Calculated band gaps of crystals of space group P-43m that contain arsenic

For 11 crystals of space group P-43m that contain arsenic, the band gaps were calculated with HSE06@PBE using GPAW, and the results are collected in the following table. All calculations start from structures relaxed earlier with PBE. No calculation is needed for the mean atomic mass, which is given by the formula.

```
crystal,band gap (eV),mean atomic mass (u)
B4SbAs3,1.6,48.72
NbTl6AsSe8,1.5,126.62
Al3InAs4,1.9,61.93
Li4Zn4As3P,1.6,45.42
Al4SbAs3,1.3,56.81
Al3BAs4,1.2,48.93
Al4AsP3,2.0,34.47
Ga4As3P,1.2,66.83
Li4Zn4AsP3,1.7,38.09
Na4Zn4AsP3,1.0,43.44
Y2Mg3As4,2.0,61.16
```

Comparing mean atomic mass with band gap across the table reveals no clear pattern. B4SbAs3 and Al3BAs4 have nearly the same mean atomic mass, 48.72 u and 48.93 u, but clearly different band gap, 1.6 eV and 1.2 eV.